For 9 point defects in crystals that contain sulfur I calculated the gap between filled and empty levels, distance to the site's neighbours, maximum atomic spin moment and change in volume per atom with PBEsol, using VASP, and the following table sets out the results.

| crystal | crystal structure | defect | gap between filled and empty levels (eV) | mean distance to neighbours (Å) | max. spin moment of an atom (μB) | change in volume (%) |
|---|---|---|---|---|---|---|
| LiPt2S3 | R-3m | 25% Co | 0.000 | 2.195 | 0.945 | -2.4 |
| MgCdS2O8 | Amm2 | 6.25% N | 0.926 | 1.578 | 0.496 | -1.7 |
| AlInS3 | R3c | Ti-doped, cell of 30 atoms | 0.000 | 2.464 | 0.685 | -1.3 |
| BaFe2S4 | P6_322 | Ni-doped, cell of 28 atoms | 0.203 | 2.145 | 2.648 | -1.2 |
| Cs2HgS2 | Pbam | Ag-doped, cell of 30 atoms | 0.049 | 2.274 | 0.200 | -0.7 |
| Rb2TiCu2S4 | P4_2/mcm | 6.25% P | 0.170 | 2.290 | 0.176 | 0.3 |
| CaS | rock salt | 12.5% P | 0.000 | 2.853 | 0.261 | 1.1 |
| Li3NbS4 | P-43m | 25% As | 0.000 | 2.683 | 0.288 | 1.9 |
| Li2FeP2S6 | P312 | 5.56% Te | 0.055 | 2.419 | 3.274 | 3.0 |

As a rough rule, the larger the gap between filled and empty levels, the smaller the distance to the site's neighbours, with some exceptions. I would point to Li2FeP2S6 with 5.56% Te and LiPt2S3 with 25% Co as a case that goes against this. Although Li2FeP2S6 with 5.56% Te has the larger gap between filled and empty levels (0.055 eV, compared with 0.000 eV), its distance to the site's neighbours (2.419 Å) is larger than that of LiPt2S3 with 25% Co (2.195 Å).